**Band gaps across crystals that contain oxygen**

For 6 crystals that contain oxygen, we calculated the band gaps with AM05 in VASP 6.6.1, and the results are gathered in the table below. The crystal structures used here had been relaxed beforehand with PBE. We should keep in mind that the mean atomic mass comes from the formula alone, not from the calculations.

| crystal | structure | mean atomic mass (u) | band gap (eV) |
|---|---|---|---|
| SrRuO3 | Imma | 47.3 | 0.00 |
| HfNbO4 | R-3m | 55.9 | 0.00 |
| SiGeO4 | P-42_1m | 27.5 | 2.71 |
| MgZnGe2O6 | R3 | 33.1 | 2.75 |
| KLaZr2O6 | P4/mmm | 45.6 | 2.98 |
| Al2O3 | R-3c | 20.4 | 5.80 |

Crystals with a larger band gap mostly have a lower mean atomic mass, although this is a tendency rather than a strict rule. An exception appears with KLaZr2O6 and SiGeO4. The mean atomic mass of KLaZr2O6 is higher (45.6 u, against 27.5 u for SiGeO4), even though KLaZr2O6 has the larger band gap (2.98 eV, against 2.71 eV).